The table covers 13 crystals of two elements. Their mean nearest-neighbour distance and reflectance at 589 nm were not measured but calculated, using rev-vdW-DF2 as implemented in VASP 6.6.1.

| crystal | structure | mean nearest-neighbour distance (Å) | reflectance at 589 nm (%) |
|---|---|---|---|
| SiTe2 | CdI2 type | 2.7370 | 33.5 |
| PbS | Cmcm | 2.7120 | 46.1 |
| Lu2S3 | Pnma | 2.7081 | 29.8 |
| ZrS2 | CdI2 type | 2.5658 | 44.6 |
| TaS2 | R-3m | 2.4745 | 30.9 |
| Se2C | P6_3/mmc | 2.3211 | 48.4 |
| SiS2 | CdI2 type | 2.3176 | 27.0 |
| AuCl3 | P2_1/c | 2.3005 | 28.4 |
| Se2C | CdI2 type | 2.2661 | 58.4 |
| PbO | Pbcm | 2.2578 | 27.6 |
| Ge2O3 | R-3 | 1.9250 | 15.1 |
| GeH4 | P2_12_12_1 | 1.5351 | 7.0 |
| GeH4 | Pmma | 1.0782 | 10.3 |

At the two ends of the range of reflectance at 589 nm stood Se2C (CdI2 type) with 58.4 % and GeH4 (P2_12_12_1) with 7.0 %. A larger mean nearest-neighbour distance tended to go with a higher reflectance at 589 nm in this table. Not every pair followed it. Lu2S3 had a larger mean nearest-neighbour distance than Se2C (CdI2 type) (2.7081 Å against 2.2661 Å), but a reflectance at 589 nm of 29.8 %, which was lower than the 58.4 % of Se2C (CdI2 type).